This page gathers work function and density of states near the Fermi level for 9 films that contain silicon. None of these numbers are measured. They come from PBEsol calculations run in GPAW 26.7.0. All structures used here were first relaxed with PBE.

```
crystal        crystal structure                     film  work function (eV)  DOS within 0.2 eV of the Fermi level (states/eV per atom)
ZrSiGe(010)                 Fdd2                   11.4 Å                 3.6                                                        0.5
CoNiSi2(010)              Pmn2_1                    5.2 Å                 5.0                                                        1.0
PdSi(100)                      –  11 Å, Si at the surface                 4.9                                                        0.4
TiTaSi2(100)                   –   7 Å, Ti at the surface                 4.2                                                        0.7
ZrTiSi2(100)              Pmn2_1                    3.7 Å                 4.1                                                        0.7
Ta2NbSi6(001)               C222                    6.6 Å                 4.3                                                        0.9
NiSi2(111)              fluorite                    9.4 Å                 4.6                                                        0.4
TiSiGe(001)                 C2/c                    8.7 Å                 3.9                                                        0.8
TaSi2(100)                I4/mmm                    9.8 Å                 4.7                                                        0.6
```

We do not see any clear link between density of states near the Fermi level and work function for these crystals.